The entries in the table are the band gaps of 15 crystals that contain selenium, computed with PBE in Elk. The crystal structures used here had been relaxed beforehand with r2SCAN. The mean atomic mass is simply obtained from the formula, whereas the other values come from the calculations.

```
crystal    structure  band gap (eV)  mean atomic mass (u)
SrSe       rock salt           2.24                 83.30
CaSe       rock salt           2.07                 59.52
MgSe       rock salt           1.79                 51.64
Zn4TeSe3       P-43m           1.05                 78.25
CdPbSeS         Pmm2           0.94                107.66
CdSe        wurtzite           0.60                 95.69
Zn4Te2SeS       P3m1           0.49                 78.47
ZnPbSeS         Pmm2           0.49                 95.90
BaCu2Se2      I4/mmm           0.45                 84.47
Au3Se2       P-42_1m           0.00                149.77
CdSnSe2       P4/mmm           0.00                 97.27
SnPbSe2         R-3m           0.00                120.96
MoSnSe4         Imma           0.00                 88.42
ZnSn2Se3       P-3m1           0.00                 89.95
Hg4Te2SeS       P3m1           0.00                146.07
```

- On the whole, the mean atomic mass is lower where the band gap is larger.
- An exception is found in CdPbSeS and MoSnSe4, where the crystal with the larger band gap, CdPbSeS (0.94 eV against 0.00 eV), has the higher mean atomic mass, 107.66 u against 88.42 u.
- Only one element differs between the members of the series MgSe 1.79 eV, CaSe 2.07 eV, SrSe 2.24 eV, moving down a group, and the band gap increases throughout.
- If we separate the 4 crystals that contain tin from the others, their mean band gap is 0.00 eV against 0.92 eV.

Whether each of these crystals can be made is a question these calculations do not answer, and some of them exist only on paper.